## Table of shear modulus, transverse speed of sound and longitudinal speed of sound for crystals of space group I4/mmm that contain sulfur

The table lists the shear modulus, transverse speed of sound and longitudinal speed of sound of 7 crystals of space group I4/mmm that contain sulfur, calculated with PBEsol in the unnamed code.

| crystal | shear modulus (GPa) | transverse speed of sound (km/s) | longitudinal speed of sound (km/s) |
|---|---|---|---|
| Pb3Te2S | 27.14 | 1.83 | 3.2 |
| Pb8Te4Se3S | 27.72 | 1.84 | 3.2 |
| Cu2PbS2 | 26.74 | 1.87 | 3.9 |
| Pb3SeS2 | 31.62 | 1.99 | 3.5 |
| SrCu2S2 | 30.48 | 2.38 | 4.7 |
| BaCu2S2 | 35.09 | 2.42 | 4.6 |
| Ba2Ti2S5O | 48.89 | 3.28 | 5.8 |

Crystals with a higher shear modulus tend to have a higher transverse speed of sound, although not without exception. An exception is Pb3Te2S: its shear modulus is higher than that of Cu2PbS2 (27.14 GPa against 26.74 GPa), yet its transverse speed of sound is lower (1.83 km/s against 1.87 km/s). Among the listed crystals, the shear modulus is highest for Ba2Ti2S5O (48.89 GPa) and lowest for Cu2PbS2 (26.74 GPa). Averaged over the 4 crystals that contain lead, the shear modulus is 28.30 GPa, while the other crystals give a mean of 38.15 GPa.